Here are the calculated mean nearest-neighbour distance and maximum zone-centre phonon frequency without LO shift for 8 crystals that contain nitrogen, obtained with PET-MAD-S 1.6 in UPET.

\begin{tabular}{lrr}
\hline
crystal & mean nearest-neighbour distance (Å) & max. phonon at Γ, no LO shift (cm⁻¹) \\
\hline
Al6AsN5 (P3m1) & 1.9368 & 832.27 \\
Sc5GaN6 (Amm2) & 2.0831 & 687.67 \\
SiGe3Sn2N8 (Pm) & 1.8327 & 922.88 \\
Nb4CN2 (I4/mmm) & 2.1665 & 603.83 \\
Zr4Mo2NO (P-3m1) & 2.4475 & 448.41 \\
AlCuBrN (I2\_12\_12\_1) & 2.0186 & 832.06 \\
YAl4Ga3N8 (Pm) & 1.9199 & 816.21 \\
ZrHf3Nb2N6 (P3m1) & 2.2281 & 536.12 \\
\hline
\end{tabular}

On the whole, the maximum zone-centre phonon frequency without LO shift is lower where the mean nearest-neighbour distance is larger. Not every pair follows the tendency. Al6AsN5 has a larger mean nearest-neighbour distance than YAl4Ga3N8 (1.9368 Å against 1.9199 Å), yet its maximum zone-centre phonon frequency without LO shift of 832.27 cm⁻¹ is higher than the 816.21 cm⁻¹ of YAl4Ga3N8. The mean nearest-neighbour distance is largest for Zr4Mo2NO (2.4475 Å) and smallest for SiGe3Sn2N8 (1.8327 Å). These results say nothing about whether every crystal here can be made, and some exist only on paper.